This table collects calculated electron affinity, minimum direct gap and ionisation energy for 6 films that contain sulfur, obtained with PBEsol+D3(BJ) in VASP. The geometries used here come from an earlier relaxation with r2SCAN.

| crystal | crystal structure | film | electron affinity (eV) | minimum direct gap (eV) | ionisation energy (eV) |
|---|---|---|---|---|---|
| LaSO(110) | Cmce | 10.7 Å | 1.88 | 1.95 | 3.70 |
| La2SO2(10-11) | P-3m1 | 9.3 Å | 2.02 | 2.92 | 4.84 |
| SrAgSF(100) | P4/nmm | 8.1 Å | 2.99 | 0.91 | 3.90 |
| Zn2BeSe2S(11-20) | P3m1 | 9.5 Å | 3.46 | 2.31 | 5.77 |
| Cu2S(001) | P4_32_12 | 10.4 Å | 3.69 | 0.97 | 4.64 |
| Zn2CdSeS2(100) | I-4m2 | 9.9 Å | 4.10 | 1.66 | 5.77 |

In general, the ionisation energy is higher where the electron affinity is larger. SrAgSF(100) and La2SO2(10-11) are one exception to this tendency: SrAgSF(100) has the larger electron affinity (2.99 eV against 2.02 eV), yet its ionisation energy is lower (3.90 eV against 4.84 eV).